Calculated band gap and mean nearest-neighbour distance: crystals of three elements

In GPAW, we ran PW91 calculations on 20 crystals of three elements. The table holds the resulting band gap and mean nearest-neighbour distance.

```
crystal   structure  band gap (eV)  mean nearest-neighbour distance (Å)
Hf2TiSi6       C222          0.000                                 2.63
LiAl2Co     Heusler          0.000                                 2.54
Al2FeCo     Heusler          0.000                                 2.48
InAuTe2         R3m          0.000                                 2.78
In2SbN        P-4m2          0.000                                 2.41
TaNi2Si        P4mm          0.000                                 2.46
Al2CoRu     Heusler          0.000                                 2.54
Li2AgP     P6_3/mmc          0.000                                 2.53
CuInS2        I-42d          0.000                                 2.38
Bi2TeO2      I4/mmm          0.000                                 2.58
TiTa2Si6       C222          0.000                                 2.58
TiV2Si6        C222          0.000                                 2.51
AlInAs2       P-4m2          0.478                                 2.54
AlBP2           R3m          0.618                                 2.09
InAlN2        P-4m2          1.061                                 1.99
Zn2SeS        P-4m2          1.469                                 2.40
AlGa3P4        Pmm2          1.586                                 2.39
LiCuCl2        R-3m          1.783                                 2.57
RbLuSe2        R-3m          1.988                                 3.00
CaClF        P4/nmm          5.657                                 2.57
```

The band gap does not follow the mean nearest-neighbour distance in any clear way here.